For 15 crystals of three elements, the table reports the effective hole mass, effective electron mass and density, computed at the PBE level in VASP.

| crystal | structure | hole mass (mₑ) | electron mass (mₑ) | density (g/cm³) |
|---|---|---|---|---|
| K5Sr2P3 | Fmmm | 0.6 | 0.183 | 2.2 |
| TiSnSe4 | I-4 | 0.7 | 0.642 | 4.2 |
| ZnPb2O3 | Immm | 0.3 | 0.227 | 9.1 |
| CaCN2 | R-3m | 0.9 | 0.618 | 2.2 |
| TaAgS3 | R3c | 0.9 | 0.506 | 6.2 |
| Li5SbO | F-43m | 0.2 | 0.116 | 2.4 |
| ZrSi5C6 | R3 | 1.1 | 0.489 | 3.7 |
| KBH4 | F-43m | 1.7 | 0.689 | 1.2 |
| Al3GaH12 | R-3m | 0.6 | 0.450 | 1.4 |
| BaNb2O6 | P-31m | 1.2 | 2.634 | 4.8 |
| Al3Ga5N8 | P3m1 | 0.7 | 0.216 | 5.0 |
| Li6MgO4 | P6_3mc | 1.5 | 0.602 | 2.1 |
| Sc3AlN4 | Pm | 0.4 | 0.602 | 3.5 |
| GaAlP2 | R3m | 0.3 | 0.382 | 3.2 |
| Tl6TeO6 | R-3 | 1.0 | 0.465 | 7.9 |

A larger effective hole mass goes, for most of the crystals, with a larger effective electron mass. The tendency does not hold for ZrSi5C6 and TiSnSe4. Although the effective hole mass of ZrSi5C6 is larger (1.1 mₑ compared with 0.7 mₑ), its effective electron mass, 0.489 mₑ, is smaller than that of TiSnSe4, 0.642 mₑ. BaNb2O6 shows the largest effective electron mass in the set, 2.634 mₑ, while Li5SbO shows the smallest, 0.116 mₑ.